Mean nearest-neighbour distance and formation energy calculated for crystals that contain indium

The mean nearest-neighbour distance and formation energy shown here were obtained from LDA calculations in SIESTA 5.4.2 for 18 crystals that contain indium.

```json
[
  {"crystal": "YScIn2N4", "structure": "R3m", "mean nearest-neighbour distance (Å)": 2.30, "formation energy (eV/atom)": -1.31},
  {"crystal": "Al2In4Sb4PN", "structure": "P-4m2", "mean nearest-neighbour distance (Å)": 2.53, "formation energy (eV/atom)": -0.03},
  {"crystal": "ScIn2AsP2", "structure": "P-6m2", "mean nearest-neighbour distance (Å)": 2.54, "formation energy (eV/atom)": -0.23},
  {"crystal": "Na2InPb", "structure": "F-43m", "mean nearest-neighbour distance (Å)": 3.21, "formation energy (eV/atom)": -0.17},
  {"crystal": "In4As3P", "structure": "Amm2", "mean nearest-neighbour distance (Å)": 2.58, "formation energy (eV/atom)": -0.22},
  {"crystal": "Y2Sc4AlInN8", "structure": "P-1", "mean nearest-neighbour distance (Å)": 2.20, "formation energy (eV/atom)": -2.04},
  {"crystal": "InSe", "structure": "Pnnm", "mean nearest-neighbour distance (Å)": 2.65, "formation energy (eV/atom)": -0.52},
  {"crystal": "AlGa2InP4", "structure": "Cm", "mean nearest-neighbour distance (Å)": 2.37, "formation energy (eV/atom)": -0.37},
  {"crystal": "InAg6Au", "structure": "P4/mmm", "mean nearest-neighbour distance (Å)": 2.85, "formation energy (eV/atom)": -0.05},
  {"crystal": "InIrAs", "structure": "half-Heusler", "mean nearest-neighbour distance (Å)": 2.66, "formation energy (eV/atom)": 0.02},
  {"crystal": "InSn2N", "structure": "P6_3/mmc", "mean nearest-neighbour distance (Å)": 2.62, "formation energy (eV/atom)": 0.07},
  {"crystal": "InSi", "structure": "zinc blende", "mean nearest-neighbour distance (Å)": 2.59, "formation energy (eV/atom)": 0.47},
  {"crystal": "ScGa2InO6", "structure": "R3", "mean nearest-neighbour distance (Å)": 1.96, "formation energy (eV/atom)": -2.55},
  {"crystal": "InSb3Te6", "structure": "Pm", "mean nearest-neighbour distance (Å)": 3.00, "formation energy (eV/atom)": -0.16},
  {"crystal": "Ga2In4Sb3As3", "structure": "P-4m2", "mean nearest-neighbour distance (Å)": 2.61, "formation energy (eV/atom)": -0.15},
  {"crystal": "Ga2In2SeS3", "structure": "Cm", "mean nearest-neighbour distance (Å)": 2.39, "formation energy (eV/atom)": -0.64},
  {"crystal": "ZnGaInSe4", "structure": "I-4", "mean nearest-neighbour distance (Å)": 2.45, "formation energy (eV/atom)": -0.59},
  {"crystal": "In3AuP2Te2", "structure": "P-4m2", "mean nearest-neighbour distance (Å)": 2.61, "formation energy (eV/atom)": -0.09}
]
```

I found that a larger mean nearest-neighbour distance usually went together with a higher formation energy. This did not hold for Na2InPb and InSi. The mean nearest-neighbour distance of Na2InPb was larger, 3.21 Å against 2.59 Å, yet its formation energy was lower, -0.17 eV/atom against 0.47 eV/atom. A second departure from the tendency appeared for InSe against Al2In4Sb4PN. The larger mean nearest-neighbour distance belonged to InSe (2.65 Å, compared with 2.53 Å for Al2In4Sb4PN), but the formation energy we calculated for InSe (-0.52 eV/atom) is lower than that for Al2In4Sb4PN (-0.03 eV/atom).

Calculations like these said nothing about whether the crystals can all be made. Some of them have never been more than paper structures.